## Minimum optical phonon frequency, Debye temperature and shear modulus for a set of crystals that contain silicon

The table lists the minimum optical phonon frequency, Debye temperature and shear modulus of 8 crystals that contain silicon, calculated with PBE in VASP.

| crystal | structure | min. optical phonon at Γ (cm⁻¹) | elastic Debye temperature (K) | shear modulus (GPa) |
|---|---|---|---|---|
| ZnSiO3 | R32 | 76.17 | 627 | 79 |
| SiO2 | P3_121 | 115.43 | 562 | 42 |
| Zr5SiN8 | F-43m | 30.44 | 541 | 79 |
| Si3Ge | P-4m2 | 124.88 | 523 | 60 |
| Ca2SiCO6 | R32 | 127.57 | 469 | 30 |
| In2SiGeO7 | Cm | 95.93 | 445 | 51 |
| ZrPtRuSi2 | I-4m2 | 103.50 | 418 | 93 |
| VRuSi | half-Heusler | 199.62 | 322 | 36 |

A higher shear modulus generally goes with a lower minimum optical phonon frequency, although not in every case. The tendency does not hold for ZrPtRuSi2 and ZnSiO3. Although ZrPtRuSi2 has a higher shear modulus, 93 GPa compared with 79 GPa, its minimum optical phonon frequency of 103.50 cm⁻¹ is higher than the 76.17 cm⁻¹ of ZnSiO3.